## Table of change in volume per atom and distance to the site's neighbours for point defects in crystals that contain sulfur

The table below lists the change in volume per atom and distance to the site's neighbours of 12 point defects in crystals that contain sulfur, calculated with r2SCAN+SOC in the unnamed code.

| crystal | crystal structure | defect | change in volume (%) | mean distance to neighbours (Å) |
|---|---|---|---|---|
| HgS | zinc blende | 12.5% Cl | 3.88 | 2.869 |
| PaSO | half-Heusler | As-doped, cell of 24 atoms | 2.28 | 2.747 |
| Cu2ZnSnS4 | I-4 | Ta-doped, cell of 40 atoms | 1.94 | 2.316 |
| CuInS2 | I-42d | 25% Pt | 1.34 | 2.379 |
| ScS | rock salt | Se-doped, cell of 32 atoms | 0.98 | 2.719 |
| NbS | NiAs type | Cl-doped, cell of 36 atoms | 0.95 | 2.729 |
| Sn3Te2S | P-3m1 | Bi-doped, cell of 24 atoms | 0.80 | 3.219 |
| NbCu3S4 | P-43m | Ir-doped, cell of 32 atoms | 0.22 | 2.262 |
| CuSbS2 | Pnma | Si-doped, cell of 32 atoms | -0.30 | 2.433 |
| ZnAlPS | R3m | B-doped, cell of 64 atoms | -1.32 | 2.034 |
| NbTl3S4 | I-43m | 16.7% Hg | -2.99 | 2.933 |
| InS | Pnnm | 12.5% Te | -6.28 | 2.876 |

Reading down the change in volume per atom column, the largest value is that of HgS with 12.5% Cl, 3.88 %, and the smallest value is that of InS with 12.5% Te, -6.28 %. Within this set, the distance to the site's neighbours does not follow the change in volume per atom in any clear way.